# Mean nearest-neighbour distance, minimum optical phonon frequency and basal-plane product of resistivity and mean free path of crystals that contain copper

This table holds the mean nearest-neighbour distance, minimum optical phonon frequency and basal-plane product of resistivity and mean free path of 17 crystals that contain copper. The numbers come from r2SCAN calculations run in the unnamed code. The mean atomic mass does not come from the calculations. You can get it from the formula alone.

| crystal | structure | mean nearest-neighbour distance (Å) | min. optical phonon at Γ (cm⁻¹) | mean atomic mass (u) | basal-plane product of resistivity and mean free path (×10⁻¹⁶ Ω m²) |
|---|---|---|---|---|---|
| CuMo | P4/mmm | 2.569 | 164 | 79.7 | 4.88 |
| NiCu2Pt | I4/mmm | 2.577 | 142 | 95.2 | 6.57 |
| CuPtIrRu | P4mm | 2.635 | 96 | 138.0 | 6.86 |
| Al2CuRh | P3m1 | 2.506 | 92 | 55.1 | 8.34 |
| InCuAg2 | I4/mmm | 2.852 | 81 | 98.5 | 8.67 |
| Cu2Mo | P6/mmm | 2.452 | 76 | 74.3 | 9.63 |
| In2Cu | P4/mmm | 2.739 | 68 | 97.7 | 10.12 |
| AlCu2Pt | I-4m2 | 2.628 | 110 | 87.3 | 11.02 |
| La2CuAg | P4/mmm | 3.190 | 62 | 112.3 | 11.34 |
| Al2CuRu | P4/mmm | 2.564 | 148 | 54.6 | 11.81 |
| InNi2Cu | I4/mmm | 2.591 | 147 | 73.9 | 13.65 |
| Al3CuAg | P3m1 | 2.502 | 96 | 50.5 | 13.72 |
| TiAlCu | I4mm | 2.594 | 189 | 46.1 | 14.11 |
| InCuPd2 | I4/mmm | 2.737 | 118 | 97.8 | 14.18 |
| Cu2AgRu | P4/mmm | 2.620 | -40 | 84.0 | 14.36 |
| Ti2Cu | I4/mmm | 2.691 | 165 | 53.1 | 15.26 |
| TaCuW2 | P4mm | 2.695 | 116 | 153.0 | 20.05 |

TaCuW2 has the largest basal-plane product of resistivity and mean free path in the table, with 20.05 ×10⁻¹⁶ Ω m². CuMo has the smallest basal-plane product of resistivity and mean free path, with 4.88 ×10⁻¹⁶ Ω m². The basal-plane product of resistivity and mean free path does not tell you much about the mean nearest-neighbour distance here. We see no clear trend. 3 crystals in the table contain platinum. Their mean basal-plane product of resistivity and mean free path is 8.15 ×10⁻¹⁶ Ω m². For the others, the mean is 12.15 ×10⁻¹⁶ Ω m².

A negative number in this table stands for an imaginary frequency. It means the structure is not stable in this form.